The following table reports calculated density and volume per atom for 11 crystals that contain sulfur, obtained with PBE in the unnamed plane-wave code. Unlike the other columns, the mean atomic mass does not result from the calculations and is obtained from the formula alone.

```
crystal    structure  density (g/cm³)  volume per atom (Å³)  mean atomic mass (u)
HgS        rock salt            8.887                 21.74                116.33
TaBiS3          R-3c            7.650                 21.10                 97.22
GaBi2Sb3S       P3m1            6.887                 30.48                126.43
CdHgS2         P-4m2            5.921                 26.44                 94.28
TlAgS2         P-4m2            5.904                 26.46                 94.09
RuS2        fluorite            5.822                 15.71                 55.06
CdS             Pmmn            5.783                 20.74                 72.23
Sc2S            R-3m            3.269                 20.65                 40.66
MgS        CsCl type            2.668                 17.54                 28.18
Be2S3          P-4m2            2.264                 16.75                 22.84
Be4S           P-43m            1.958                 11.55                 13.62
```

With a volume per atom of 30.48 Å³, GaBi2Sb3S stands at the upper end of the range, while Be4S, at 11.55 Å³, marks the lower end. In general, the mean atomic mass increases with the volume per atom, so that a larger volume per atom mostly goes along with a higher mean atomic mass.

This trend is not without exceptions. TlAgS2 has a larger volume per atom than HgS (26.46 Å³ against 21.74 Å³), yet its mean atomic mass is lower (94.09 u against 116.33 u). A further exception concerns MgS and RuS2: MgS has the larger volume per atom (17.54 Å³ against 15.71 Å³), yet its mean atomic mass of 28.18 u is lower than the 55.06 u found for RuS2.